Volume per atom, Fermi velocity and density for a set of crystals that contain copper

The table lists 12 crystals that contain copper with their volume per atom, Fermi velocity and density, all calculated with rVV10 in VASP.

```
crystal           volume per atom (Å³)  mean Fermi velocity (×10⁵ m/s)  density (g/cm³)
CuCl2 (P4/mmm)                   25.05                            3.82            2.971
ZrCu (P4/nmm)                    17.88                            4.73            7.188
ScCu (CsCl type)                 17.39                            4.66            5.180
Cu2AuSn (F-43m)                  17.17                           10.05           10.704
InCu2Au (F-43m)                  16.58                           12.51           10.989
Cu2AuPt (F-43m)                  15.24                            7.34           14.138
TiCu2Au (F-43m)                  14.98                            3.08           10.310
Al2Cu (Immm)                     14.75                           10.85            4.411
Al2Cu (I4/mmm)                   14.71                           11.38            4.420
CoCu2Au (F-43m)                  13.75                            1.64           11.560
ZnCuO2 (P4mm)                    12.48                            5.04            5.351
CuO (P4/nmm)                     12.16                            4.66            5.430
```

In this table the volume per atom and the density show no clear relation. For reference, density is mean atomic mass over volume per atom. When mass is given in u and volume in Å³, the factor 1.6605 converts the ratio to g/cm³. TiCu2Au and Al2Cu (Immm) have nearly the same volume per atom, 14.98 Å³ and 14.75 Å³, yet their densities clearly differ: 10.310 g/cm³ and 4.411 g/cm³. The density ranges from 2.971 g/cm³ for CuCl2 up to 14.138 g/cm³ for Cu2AuPt. The 5 crystals that contain gold have a mean density of 11.540 g/cm³, the others one of 4.993 g/cm³.